The table below lists surface energy and minimum direct gap for 8 films with (11-20) faces. All values were calculated with PBEsol in VASP 6.6.1.

```
crystal,crystal structure,film,surface energy (J/m²),minimum direct gap (eV)
Hg2PBr(11-20),R3m,8.6 Å,0.1,1.2
Hg2TeS(11-20),P3m1,6.6 Å,0.1,1.1
Cs2O(11-20),R-3m,14.4 Å,0.2,0.9
SnPbTeS(11-20),R3m,4.3 Å,0.2,1.3
ZnBe3Se2S2(11-20),R3m,9.0 Å,0.4,2.4
MgZn2S3(11-20),P3m1,3.9 Å,0.4,2.9
AlInAs2(11-20),P3m1,4.1 Å,0.5,1.9
MgO2(11-20),R-3m,6.3 Å,1.5,2.4
```

- The trend is positive. Crystals whose minimum direct gap is larger usually show a higher surface energy.
- Hg2PBr(11-20) and Cs2O(11-20) do not fit. With 1.2 eV against 0.9 eV, Hg2PBr(11-20) has the larger minimum direct gap. Its surface energy, 0.1 J/m², is nonetheless lower than that of Cs2O(11-20), 0.2 J/m².
- The minimum direct gap of MgZn2S3(11-20) is the largest in the set (2.9 eV). The minimum direct gap of Cs2O(11-20) is the smallest (0.9 eV).